Crystals that contain caesium compared by electronic permittivity, Debye temperature and bulk modulus

Below are the electronic permittivity, Debye temperature and bulk modulus of 17 crystals that contain caesium, all calculated in VASP at the PBE level.

```
crystal             structure  electronic relative permittivity  elastic Debye temperature (K)  bulk modulus (GPa)
CsRbTeBr6               F-43m                               3.7                         103.60                8.32
CsRbICl                  P4mm                               2.5                         104.79                8.55
Cs2HfCl6                Fm-3m                               2.7                         113.84                8.64
CsRbPtCl6               F-43m                               3.0                         126.69                9.93
CsRbK2I2Br2             I-4m2                               2.6                         119.23               10.46
Cs2IBr                 P4/mmm                               3.1                         106.93               10.94
CsKICl                    R3m                               2.6                         125.44               11.09
Cs4IBr3                 Im-3m                               3.0                         114.22               11.47
CsRbHfF6                 P3m1                               2.2                         166.58               20.25
Cs2Ca2BrCl5            I4/mmm                               2.8                         213.95               23.32
CsCaCl3      cubic perovskite                               2.7                         225.37               24.14
CsAlS2                  Fd-3m                               3.8                         222.37               37.74
CsKGaAgF6               F-43m                               2.5                         190.88               43.61
CsRbCd2F6               Fm-3m                               2.5                         273.29               54.31
Cs2Al2SO3                R-3m                               3.4                         355.14               64.64
Cs2TaNbO6                Pmm2                               4.0                         287.18               64.66
CsLi6BiO6                R-3m                               4.1                         470.28               78.43
```

The Debye temperature mostly rises with the bulk modulus: a higher bulk modulus tends to come with a higher Debye temperature. The trend fails for Cs4IBr3 against CsRbPtCl6. With the higher bulk modulus (11.47 GPa against 9.93 GPa), Cs4IBr3 has the lower Debye temperature (114.22 K against 126.69 K). The 3 crystals that contain oxygen have a mean bulk modulus of 69.24 GPa, the others one of 20.20 GPa. Calculations of this kind leave open whether all these crystals can be made. Some are known only on paper.